### Longitudinal speed of sound and bulk modulus of crystals that contain silver, calculated values

For this sheet I ran PBEsol calculations in the unnamed plane-wave code on 12 crystals that contain silver. The table gives the resulting longitudinal speed of sound and bulk modulus.

| crystal | longitudinal speed of sound (km/s) | bulk modulus (GPa) |
|---|---|---|
| Al2CuAgTe4 (I-42m) | 3.889 | 54.27 |
| TmInAg2 (Heusler) | 3.199 | 76.46 |
| Sc2GaAg (P4/mmm) | 4.907 | 90.35 |
| TlAgS (Pnma) | 2.472 | 33.51 |
| AlGaCuAgTe4 (I-4) | 3.768 | 53.30 |
| ZnAg2SnS4 (I-4) | 4.304 | 66.34 |
| Ga2CuAgTeSe3 (P1) | 3.991 | 61.44 |
| TaNbAg2O6 (R-3) | 5.922 | 194.57 |
| Ag2HgGeSe4 (I-42m) | 3.423 | 56.30 |
| MgZnGaAgS4 (I-4) | 5.062 | 69.77 |
| InAgSe2 (P3m1) | 3.337 | 50.57 |
| CuAgBr2 (P-4m2) | 3.112 | 44.06 |

In this table TaNbAg2O6 has the highest bulk modulus, 194.57 GPa, and TlAgS the lowest, 33.51 GPa. In most cases, the crystal with the higher bulk modulus also has the higher longitudinal speed of sound. The tendency does not hold for TmInAg2 and Al2CuAgTe4: although the bulk modulus of TmInAg2 (76.46 GPa) is higher than that of Al2CuAgTe4 (54.27 GPa), the longitudinal speed of sound of TmInAg2 (3.199 km/s) is lower than that of Al2CuAgTe4 (3.889 km/s).